**Calculated volume per atom and density for crystals of space group P-3m1 that contain oxygen**

The table lists the volume per atom and density of 13 crystals of space group P-3m1 that contain oxygen, calculated with PBE in VASP 6.6.1.

| crystal | volume per atom (Å³) | density (g/cm³) |
|---|---|---|
| ZrSiO4 | 22.9 | 2.2 |
| Ca9GeSn2O3 | 22.3 | 3.6 |
| RbK2Cr2AgO8 | 17.2 | 3.5 |
| K3Cr2AgO8 | 16.7 | 3.2 |
| La2O3 | 16.6 | 6.5 |
| Y2O3 | 13.8 | 5.5 |
| MgHfCu2O4 | 13.2 | 6.2 |
| Ce2ZrO6 | 12.8 | 6.8 |
| Li3Ta2NbO9 | 12.5 | 5.5 |
| SrNbAl2O6 | 12.0 | 4.6 |
| Sc2O3 | 11.3 | 4.1 |
| NaLiTa2O4 | 10.5 | 9.1 |
| CoNi2O3 | 9.5 | 6.6 |

Across the table, volume per atom and density mostly move in opposite directions, a larger volume per atom usually meaning a lower density. Despite a volume per atom of 16.6 Å³, larger than the 11.3 Å³ of Sc2O3, La2O3 has a density of 6.5 g/cm³, which is higher than the 4.1 g/cm³ of Sc2O3. La2O3 is the denser of the two even though it has the larger volume per atom. The reason is that its atoms are heavier on average, 65.2 u against 27.6 u for Sc2O3. K3Cr2AgO8 and La2O3 have nearly the same volume per atom (16.7 Å³ and 16.6 Å³) but clearly different densities (3.2 g/cm³ and 6.5 g/cm³).